### Crystals that contain nickel: Young's moduli

Here are 8 crystals that contain nickel together with their Young's moduli. These values are calculated, not measured: the method is PET-OMat-S+D3(BJ), and the program is UPET. Note the difference in kind here: the mean atomic mass comes from the formula alone, not from the calculations.

| crystal | structure | mean atomic mass (u) | Young's modulus (GPa) |
|---|---|---|---|
| Na4AlGaNi2F14 | C2/m | 26.00 | 94.9 |
| K4MgNi3F12 | Im-3m | 29.24 | 108.8 |
| NiO2 | P-3m1 | 30.23 | 129.0 |
| NiO2 | Fd-3m | 30.23 | 144.6 |
| LuY2Ni3Sb3 | P3m1 | 99.35 | 172.5 |
| LuNiP | half-Heusler | 88.21 | 189.1 |
| HfNiSi | half-Heusler | 88.42 | 244.6 |
| Ti2NiPtSi2 | Pmc2_1 | 67.61 | 259.2 |

Now compare Young's modulus with mean atomic mass. On the whole, the crystals with a higher Young's modulus are also the ones whose mean atomic mass is higher. A departure from this is found for Ti2NiPtSi2 and LuY2Ni3Sb3. Although the Young's modulus of Ti2NiPtSi2 is higher (259.2 GPa versus 172.5 GPa), its mean atomic mass is lower (67.61 u versus 99.35 u).